Here we summarize PBE+D3(BJ) calculations in PySCF of the electron affinity and minimum direct gap for 6 sheets that contain sulfur.

| crystal | form | electron affinity (eV) | minimum direct gap (eV) |
|---|---|---|---|
| GaS | single layer | 3.791 | 2.67 |
| Sn2Se3S | single layer | 5.503 | 0.83 |
| GeS2 | 2 layers | 4.426 | 1.50 |
| SnS2 | single layer | 5.256 | 1.86 |
| InS | single layer | 4.697 | 1.91 |
| GaInSeS | 3 layers | 4.708 | 0.97 |

Crystals with a larger minimum direct gap mostly have a smaller electron affinity, though the trend is not strict. Compare SnS2 and GeS2. The minimum direct gap is larger for SnS2 (1.86 eV against 1.50 eV), but the electron affinity of SnS2 is larger (5.256 eV against 4.426 eV), contrary to the trend.